Results for crystals that contain arsenic: density of states near the Fermi level and formation energy

The table below lists the density of states near the Fermi level and formation energy of 13 crystals that contain arsenic, as calculated with PBEsol in VASP. It should be kept in mind that the mean atomic mass follows from the composition and was not calculated.

| crystal | mean atomic mass (u) | DOS within 0.2 eV of the Fermi level (states/eV per atom) | formation energy (eV/atom) |
|---|---|---|---|
| FeAs (rock salt) | 65.4 | 1.526 | 0.2005 |
| CoCuSbAs (P3m1) | 79.8 | 0.656 | −0.1108 |
| SrNi2As2 (P4/nmm) | 71.0 | 0.643 | −0.6961 |
| LuWAs3 (R-3c) | 116.7 | 0.624 | −0.1908 |
| AsTe3H (R-3) | 91.7 | 0.467 | 0.2290 |
| Al2In2As3P (R3m) | 67.4 | 0.454 | −0.3051 |
| Y2Al3As2 (C2/m) | 58.4 | 0.335 | −0.6904 |
| AlCd3Au3As (Pmm2) | 128.8 | 0.289 | −0.0962 |
| InB4As5 (R3m) | 53.3 | 0.231 | 0.0869 |
| Y2InAs3 (P-6m2) | 86.2 | 0.216 | −0.8915 |
| Sc2AlAs3 (P-6m2) | 56.9 | 0.200 | −0.8839 |
| In2B2AsP3 (Pmm2) | 52.4 | 0.085 | 0.0896 |
| Ga4InSb4As (R3m) | 95.6 | 0.055 | −0.1068 |

The density of states near the Fermi level and the mean atomic mass of these crystals do not appear to be related in any clear way. Of the crystals in the table, FeAs has the highest density of states near the Fermi level, at 1.526 states/eV per atom, and Ga4InSb4As has the lowest, at 0.055 states/eV per atom. The 5 crystals that contain indium have a mean density of states near the Fermi level of 0.208 states/eV per atom, compared with 0.593 states/eV per atom for the remaining crystals.